We compute the density of states near the Fermi level and Fermi velocity of 13 crystals of the NiAs type with r2SCAN, using VASP, and collect the results in the table below. The crystal structures come from a prior relaxation with PBE. The mean atomic mass column reflects the composition only and is not a result of the calculations.

| crystal | DOS within 0.2 eV of the Fermi level (states/eV per atom) | mean atomic mass (u) | mean Fermi velocity (×10⁵ m/s) |
|---|---|---|---|
| PtSb | 0.45 | 158.42 | 7.766 |
| CrPb | 0.64 | 129.60 | 5.611 |
| CdSb | 0.48 | 117.09 | 9.718 |
| PdSb | 0.45 | 114.09 | 7.932 |
| TaN | 0.24 | 97.48 | 4.996 |
| PdSe | 0.44 | 92.70 | 4.627 |
| NiSb | 0.49 | 90.23 | 6.378 |
| FeSb | 1.12 | 88.80 | 2.483 |
| CrSb | 0.42 | 86.88 | 5.025 |
| CrSe | 0.34 | 65.48 | 3.470 |
| MoN | 0.46 | 54.98 | 7.144 |
| CrP | 0.54 | 41.48 | 3.865 |
| VP | 0.62 | 40.96 | 2.397 |

Of all entries, CdSb shows the highest Fermi velocity, at 9.718 ×10⁵ m/s, while VP shows the lowest Fermi velocity, at 2.397 ×10⁵ m/s. A higher mean atomic mass mostly goes with a higher Fermi velocity in this set. PdSe and MoN illustrate a departure: the mean atomic mass is 92.70 u for PdSe and 54.98 u for MoN, but the Fermi velocity of PdSe (4.627 ×10⁵ m/s) is lower than that of MoN (7.144 ×10⁵ m/s). The 6 crystals that contain antimony have a mean Fermi velocity of 6.550 ×10⁵ m/s, and the remaining ones a mean Fermi velocity of 4.587 ×10⁵ m/s. The series NiSb 6.378 ×10⁵ m/s, PdSb 7.932 ×10⁵ m/s, PtSb 7.766 ×10⁵ m/s differs in one element only, taken down a group, yet its Fermi velocity goes up and down.